Computed density of states near the Fermi level and work function for a set of films with (100) faces that contain tin

For 14 films with (100) faces that contain tin, the density of states near the Fermi level and work function were calculated with r2SCAN using the unnamed code, and the results are given below. These calculations were performed on structures that had already been relaxed at the PBEsol level.

| crystal | crystal structure | film | DOS within 0.2 eV of the Fermi level (states/eV per atom) | work function (eV) |
|---|---|---|---|---|
| ScVSn2(100) | Pmn2_1 | 6.4 Å | 0.639 | 3.76 |
| ZrTiSn2(100) | Pmn2_1 | 8.5 Å | 0.709 | 3.92 |
| CoAgSn2(100) | Pmn2_1 | 7.8 Å | 0.608 | 4.09 |
| SnSb(100) | I-4m2 | 11.9 Å | 0.424 | 4.28 |
| PdPtSn8(100) | C222 | 12.9 Å | 0.486 | 4.33 |
| CuAuSn8(100) | C222 | 9.7 Å | 0.449 | 4.44 |
| NiAg2Sn(100) | P4/nmm | 6.2 Å | 0.496 | 4.45 |
| WGeSn(100) | C2/m | 4.3 Å | 1.125 | 4.52 |
| Cu2AgSn(100) | Pmn2_1 | 8.9 Å | 0.283 | 4.55 |
| Ni3Sn2(100) | Pnma | 7.1 Å | 0.724 | 4.61 |
| PtSnTe4(100) | C2/m | 21.9 Å | 0.349 | 4.62 |
| CuAu5Sn6(100) | C2/m | 19.8 Å | 0.370 | 4.67 |
| Ni3Sn(100) | Pmmn | 4.2 Å | 1.417 | 4.71 |
| Si2Ge4Sn3C(100) | Imm2 | 6.0 Å | 0.237 | 4.71 |

Of all entries, Ni3Sn(100) has the highest density of states near the Fermi level, at 1.417 states/eV per atom, and Si2Ge4Sn3C(100) the lowest, at 0.237 states/eV per atom. The density of states near the Fermi level and the work function appear to be unrelated for the crystals listed here. When the table is divided into the 3 crystals that contain nickel and the rest, mean values of the density of states near the Fermi level of 0.879 states/eV per atom and 0.516 states/eV per atom are found.